### Bulk modulus and longitudinal speed of sound of crystals of space group I-4m2

Below are 8 crystals of space group I-4m2 with their bulk modulus and longitudinal speed of sound. All values were calculated with SevenNet-0 using SevenNet.

| crystal | bulk modulus (GPa) | longitudinal speed of sound (km/s) |
|---|---|---|
| Hg3Se2S | 43.5 | 2.768 |
| Cd3Se2S | 47.1 | 3.589 |
| SrMnNiAs2 | 52.9 | 3.694 |
| Zn3Se2S | 62.4 | 4.471 |
| Zn4CdS5 | 67.5 | 4.993 |
| Be4CdS5 | 80.0 | 6.247 |
| LiHfFeO4 | 132.4 | 5.780 |
| HfCoNiSi2 | 173.8 | 5.185 |

The longitudinal speed of sound and the bulk modulus broadly move together: crystals with a higher longitudinal speed of sound generally have a higher bulk modulus. Be4CdS5 and HfCoNiSi2 run against this: Be4CdS5 has the higher longitudinal speed of sound (6.247 km/s against 5.185 km/s), yet its bulk modulus is lower, 80.0 GPa against 173.8 GPa.

The 5 crystals that contain sulfur have a mean bulk modulus of 60.1 GPa, against 119.7 GPa for the others. Of all the entries, HfCoNiSi2 has the highest bulk modulus, at 173.8 GPa. The lowest bulk modulus, 43.5 GPa, is found for Hg3Se2S. Moving one element down its group gives Zn3Se2S 62.4 GPa, Cd3Se2S 47.1 GPa, Hg3Se2S 43.5 GPa, and the bulk modulus decreases at each step.